**Calculated densities of crystals of space group Amm2 that contain germanium**

This table gives the densities of 20 crystals of space group Amm2 that contain germanium as calculated with PBE in CP2K 2026.2. The column of mean atomic mass comes from the formula, not from the calculations.

<table>
<tr><th>crystal</th><th>mean atomic mass (u)</th><th>density (g/cm³)</th></tr>
<tr><td>TaWSi3Ge</td><td>86.9</td><td>9.898</td></tr>
<tr><td>Ta2Si3Ge</td><td>86.5</td><td>9.480</td></tr>
<tr><td>Ti2TaNi2PdGe3</td><td>79.8</td><td>8.928</td></tr>
<tr><td>TaMoSi2Ge2</td><td>79.7</td><td>8.772</td></tr>
<tr><td>NbWSi2Ge2</td><td>79.7</td><td>8.719</td></tr>
<tr><td>HfTiGe2</td><td>92.9</td><td>8.635</td></tr>
<tr><td>Ta2Mo2Si5Ge3</td><td>76.0</td><td>8.480</td></tr>
<tr><td>TaMoSi3Ge</td><td>72.3</td><td>8.215</td></tr>
<tr><td>ZrWSi3Ge</td><td>72.0</td><td>7.710</td></tr>
<tr><td>Ti3CoPd2Ge3</td><td>70.4</td><td>7.646</td></tr>
<tr><td>RuMoSi2Ge2</td><td>66.4</td><td>7.616</td></tr>
<tr><td>ZrMoSi2Ge2</td><td>64.8</td><td>6.688</td></tr>
<tr><td>ZrTiGe2</td><td>71.1</td><td>6.529</td></tr>
<tr><td>V2Mo2Si5Ge3</td><td>54.3</td><td>6.439</td></tr>
<tr><td>ZrTi9Ge6</td><td>59.9</td><td>5.979</td></tr>
<tr><td>Ca2AuGe</td><td>87.4</td><td>5.643</td></tr>
<tr><td>Ti2Si3Ge</td><td>42.1</td><td>4.706</td></tr>
<tr><td>NbSi3Ge2C2</td><td>43.3</td><td>4.460</td></tr>
<tr><td>ZrZn2Cu4GeS8</td><td>50.3</td><td>4.209</td></tr>
<tr><td>Ca2CuGe</td><td>54.1</td><td>3.530</td></tr>
</table>

The highest density in this set belongs to TaWSi3Ge (9.898 g/cm³) and the lowest to Ca2CuGe (3.530 g/cm³). The mean atomic mass and the density move mostly in the same direction: a higher mean atomic mass usually goes with a higher density.

Ca2AuGe and TaMoSi3Ge go against this tendency: Ca2AuGe has the higher mean atomic mass (87.4 u against 72.3 u), yet its density is lower, 5.643 g/cm³ against 8.215 g/cm³. Density is the mean atomic mass divided by the volume per atom. For Ca2AuGe the heavier atoms are outweighed by the larger volume, 25.73 Å³ compared with 14.61 Å³ for TaMoSi3Ge, so Ca2AuGe ends up less dense. Splitting the table into the 6 crystals that contain tantalum and the rest gives mean density values of 8.962 g/cm³ and 6.322 g/cm³. TaWSi3Ge and Ca2AuGe sit almost level in mean atomic mass (86.9 u and 87.4 u), while their density values, 9.898 g/cm³ and 5.643 g/cm³, are well apart.